Gallium vacancies: maximum atomic spin moment and gap between filled and empty levels

Listed here are 13 gallium vacancies together with their maximum atomic spin moment and gap between filled and empty levels, each obtained from an HSE06@PBE calculation in GPAW. The crystal structures had been relaxed with PBEsol before these calculations.

| crystal | crystal structure | defect | max. spin moment of an atom (μB) | gap between filled and empty levels (eV) |
|---|---|---|---|---|
| AlGaO3 | Cm | Ga vacancy (4-fold site), cell of 29 atoms | 0.443 | 0.215 |
| Na2AlGaO4 | Pc | Ga vacancy, cell of 31 atoms | 0.395 | 0.989 |
| AlGa2InO6 | Cm | Ga vacancy (site 1 of 2), cell of 29 atoms | 0.352 | 0.719 |
| Ga5InN6 | R3 | Ga vacancy (site 2 of 3), cell of 23 atoms | 0.270 | 0.855 |
| Ga2CS | R3m | Ga vacancy (3-fold site), cell of 27 atoms | 0.249 | 1.300 |
| Al2Ga2InN5 | Cm | Ga vacancy (site 2 of 2), cell of 29 atoms | 0.247 | 0.825 |
| Ga2InN3 | I-4m2 | Ga vacancy, +2% biaxial strain in the (001) plane, cell of 29 atoms | 0.241 | 0.485 |
| AlGa5N6 | P31m | Ga vacancy (site 1 of 2), cell of 35 atoms | 0.240 | 0.526 |
| AlGa2N3 | I-4m2 | Ga vacancy, cell of 29 atoms | 0.233 | 1.075 |
| GaInN2 | Pmc2_1 | Ga vacancy, cell of 31 atoms | 0.233 | 0.475 |
| GaAlN2 | Cm | Ga vacancy (site 3 of 3), cell of 35 atoms | 0.232 | 0.630 |
| GaN | zinc blende | Ga vacancy, cell of 31 atoms | 0.226 | 0.942 |
| GaAl3N4 | P-43m | Ga vacancy, cell of 31 atoms | 0.223 | 1.173 |

The gap between filled and empty levels ranges from 0.215 eV for the Ga vacancy in AlGaO3 to 1.300 eV for the Ga vacancy in Ga2CS. The gap between filled and empty levels does not follow the maximum atomic spin moment in any clear way here.